Crystals of space group Im-3m: effective electron mass and lattice parameter a

Let us work through a set of 6 crystals of space group Im-3m. Their effective electron mass and lattice parameter a were calculated with SIESTA at the PBE level and are listed below.

| crystal | electron mass (mₑ) | a (Å) |
|---|---|---|
| YAl3F12 | 0.567 | 7.718 |
| Y3AlF12 | 0.547 | 8.456 |
| Cs4ICl3 | 0.354 | 8.530 |
| Cs4IBr3 | 0.312 | 8.754 |
| Cs4I3Cl | 0.302 | 8.961 |
| Cs4I3Br | 0.288 | 9.019 |

You can check that sorting by lattice parameter a gives precisely the reverse sequence of sorting by effective electron mass. Of all the crystals listed, YAl3F12 has the largest effective electron mass, 0.567 mₑ, while Cs4I3Br has the smallest, 0.288 mₑ.